## Fermi velocity, density of states near the Fermi level and volume per atom calculated for crystals of space group Pmmm

The table below lists the Fermi velocity, density of states near the Fermi level and volume per atom of 14 crystals of space group Pmmm, all calculated with PBE in GPAW.

| crystal | mean Fermi velocity (×10⁵ m/s) | DOS within 0.2 eV of the Fermi level (states/eV per atom) | volume per atom (Å³) |
|---|---|---|---|
| Ni3Cu | 1.98 | 1.40 | 11.14 |
| Ni2AuIr | 2.08 | 1.46 | 13.68 |
| ZnNi2Re | 2.61 | 0.81 | 12.58 |
| CuRh3 | 2.68 | 1.39 | 13.73 |
| Fe2CoCu | 2.96 | 0.89 | 11.69 |
| NbCoNiRu | 3.11 | 0.86 | 13.12 |
| CoNiMo2 | 3.44 | 0.85 | 13.05 |
| HfNi2W | 3.47 | 1.04 | 14.56 |
| HfRu2W | 3.62 | 1.05 | 16.12 |
| MnRu3 | 3.91 | 1.11 | 13.34 |
| NiIrW2 | 4.00 | 0.70 | 14.34 |
| TiAl2W | 4.15 | 0.53 | 15.70 |
| NbW2Mo | 7.47 | 0.44 | 16.40 |
| Al3In | 11.73 | 0.42 | 19.40 |

Crystals with a larger volume per atom tend to have a higher Fermi velocity as well, though the rule is not without exceptions. One departure from the rule is found in Ni2AuIr, whose volume per atom of 13.68 Å³ is larger than the 11.69 Å³ of Fe2CoCu, while its Fermi velocity of 2.08 ×10⁵ m/s is lower than the 2.96 ×10⁵ m/s of Fe2CoCu. The largest volume per atom in the table belongs to Al3In (19.40 Å³), the smallest to Ni3Cu (11.14 Å³). It is useful to split the table. The 3 crystals that contain copper average 12.19 Å³ in volume per atom, while the others average 14.75 Å³.